Crystals of space group Cm: calculated maximum zone-centre phonon frequency without LO shift and mean nearest-neighbour distance

The maximum zone-centre phonon frequency without LO shift and mean nearest-neighbour distance given below for 12 crystals of space group Cm come from calculations with PET-OMat-S in UPET.

```
crystal,"max. phonon at Γ, no LO shift (cm⁻¹)",mean nearest-neighbour distance (Å)
Ge2TeSe,185.05,2.7229
Ga5SbAs2P4,352.33,2.4187
Si3Ge2SnC2,745.29,2.0806
GaInN2,639.33,2.0207
TaSi4C5,837.84,1.9213
Sc4Al3N7,692.56,2.0873
Cd3Pb2TeSe4,171.46,2.7532
YSc2Ga3N6,651.66,2.0789
SnC7,1423.26,1.5380
Al6PN5,769.64,1.9385
MgZn3Se4,298.33,2.4953
Pt2SiGe,379.17,2.4596
```

There is a general tendency for the mean nearest-neighbour distance to be smaller where the maximum zone-centre phonon frequency without LO shift is higher. A counterexample is Si3Ge2SnC2, whose maximum zone-centre phonon frequency without LO shift (745.29 cm⁻¹) is higher than that of GaInN2 (639.33 cm⁻¹) but whose mean nearest-neighbour distance (2.0806 Å) is larger than the value for GaInN2 (2.0207 Å). The mean nearest-neighbour distance is largest for Cd3Pb2TeSe4 (2.7532 Å) and smallest for SnC7 (1.5380 Å).